The surface energy and mean nearest-neighbour distance of 8 films that contain aluminium were calculated with PET-MAD-S 1.6. The program was UPET. The results are in the table.

| crystal | crystal structure | film | surface energy (J/m²) | mean nearest-neighbour distance (Å) |
|---|---|---|---|---|
| NbAl2Ru3(10-10) | P-3m1 | 3.8 Å | 2.966 | 2.52 |
| ScAl2InN4(11-20) | P3m1 | 8.3 Å | 1.556 | 1.93 |
| LiAl2Rh(110) | Heusler | 12.7 Å | 1.392 | 2.54 |
| NaAlSi(100) | P4/nmm | 8.2 Å | 0.696 | 2.69 |
| Th2Al(101) | I4/mcm | 6.7 Å | 1.284 | 3.04 |
| AlRu(110) | CsCl type | 12.7 Å | 2.445 | 2.56 |
| MgAl(001) | Fd-3m | 8.5 Å | 0.887 | 2.87 |
| Al4Cu(110) | Immm | 9.0 Å | 0.986 | 2.67 |

The surface energy and the mean nearest-neighbour distance mostly move in opposite ways. A crystal with a higher surface energy usually has a smaller mean nearest-neighbour distance. Not every pair follows the trend. Take Th2Al(101) and NaAlSi(100), with a surface energy of 1.284 J/m² and 0.696 J/m². The mean nearest-neighbour distance values are 3.04 Å and 2.69 Å. So the mean nearest-neighbour distance of Th2Al(101) is larger, against the trend.